Films with (100) faces, surface energy and mean nearest-neighbour distance

Calculated with SevenNet-0 in SevenNet, the surface energy and mean nearest-neighbour distance of 10 films with (100) faces are listed here.

```
crystal         crystal structure    film  surface energy (J/m²)  mean nearest-neighbour distance (Å)
Ga3SbS4(100)               I4/mmm  11.0 Å                   −0.1                                2.446
Zn3Hg2Se5(100)               Imm2   6.2 Å                    0.2                                2.490
NbGaO4(100)                 I-4m2   3.8 Å                    0.4                                1.899
CaBe2Ge2(100)              P4/nmm   4.0 Å                    0.8                                2.469
NiPtSiGe(100)              Pmn2_1   3.5 Å                    1.0                                2.352
CoCu4(100)                   C2/m   7.3 Å                    1.5                                2.481
MgGeN2(100)                Pna2_1  13.7 Å                    1.6                                1.894
Ti3Al2Ga(100)                C2/m   4.2 Å                    1.9                                2.728
CrP(100)                     Pnma  10.6 Å                    2.0                                2.289
NbW(100)                     Cmmm  11.2 Å                    3.2                                2.724
```

The mean nearest-neighbour distance is largest for Ti3Al2Ga(100) and smallest for MgGeN2(100). Mean nearest-neighbour distance and surface energy show no clear relation in this table.